The table below contains 9 films with (10-11) faces, together with their surface energy and mean nearest-neighbour distance as calculated in UPET with PET-OMat-S.

\begin{tabular}{lrrrr}
\hline
crystal & crystal structure & film & surface energy (J/m²) & mean nearest-neighbour distance (Å) \\
\hline
Ta2NbC3(10-11) & P-62m & 7.5 Å & 2.2 & 2.078 \\
SiC2(10-11) & P-3m1 & 11.9 Å & 2.2 & 1.624 \\
CoRh(10-11) & R-3m & 4.5 Å & 2.1 & 2.452 \\
Hf2SeN2(10-11) & P-3m1 & 11.2 Å & 1.7 & 2.220 \\
ThCd2(10-11) & P6/mmm & 10.6 Å & 0.8 & 3.060 \\
Al(10-11) & R-3m & 5.8 Å & 0.7 & 2.571 \\
Pt3Te4(10-11) & R-3m & 10.4 Å & 0.6 & 2.625 \\
Sn4P3(10-11) & R-3m & 3.5 Å & 0.4 & 2.670 \\
Bi(10-11) & R-3m & 15.1 Å & 0.3 & 3.112 \\
\hline
\end{tabular}

The largest mean nearest-neighbour distance in the table belongs to Bi(10-11), at 3.112 Å, and the smallest to SiC2(10-11), at 1.624 Å. The table shows a tendency for the surface energy to be lower in crystals whose mean nearest-neighbour distance is larger. One exception concerns ThCd2(10-11) and Pt3Te4(10-11). The mean nearest-neighbour distance is larger for ThCd2(10-11) (3.060 Å) than for Pt3Te4(10-11) (2.625 Å), while the surface energy of ThCd2(10-11), at 0.8 J/m², is higher than that of Pt3Te4(10-11), at 0.6 J/m².